The table below lists the change in volume per atom and distance to the site's neighbours of 8 platinum-doped crystals. I calculated all values with PET-OMat-S in UPET.

| crystal | crystal structure | defect | change in volume (%) | mean distance to neighbours (Å) |
|---|---|---|---|---|
| Ba2CoO4 | Pnma | Pt-doped, cell of 28 atoms | 2.2 | 1.934 |
| LaNi2P2 | I4/mmm | Pt-doped, cell of 25 atoms | 1.7 | 2.429 |
| NiCu | WC type | Pt-doped, cell of 36 atoms | 1.4 | 2.565 |
| Cu3SbS4 | I-42m | Pt-doped, cell of 32 atoms | 1.1 | 2.338 |
| AlPd | P2_13 | Pt-doped, cell of 32 atoms | 0.0 | 2.810 |
| Zr2CuAgSi4 | P-4m2 | Pt-doped, cell of 32 atoms | −0.5 | 2.578 |
| InAg3 | Cmmm | Pt-doped, +0.5% biaxial strain in the (110) plane, cell of 32 atoms | −0.7 | 2.946 |
| PbSe | rock salt | Pt-doped, cell of 32 atoms | −2.8 | 2.689 |

As a rule, where the change in volume per atom is larger, the distance to the site's neighbours is smaller. There are exceptions, such as Pt-doped LaNi2P2 and Pt-doped Cu3SbS4: Pt-doped LaNi2P2 has the larger change in volume per atom (1.7 % against 1.1 %), yet its distance to the site's neighbours is larger (2.429 Å against 2.338 Å). No crystal in the table has a distance to the site's neighbours above that of Pt-doped InAg3 (2.946 Å) or below that of Pt-doped Ba2CoO4 (1.934 Å).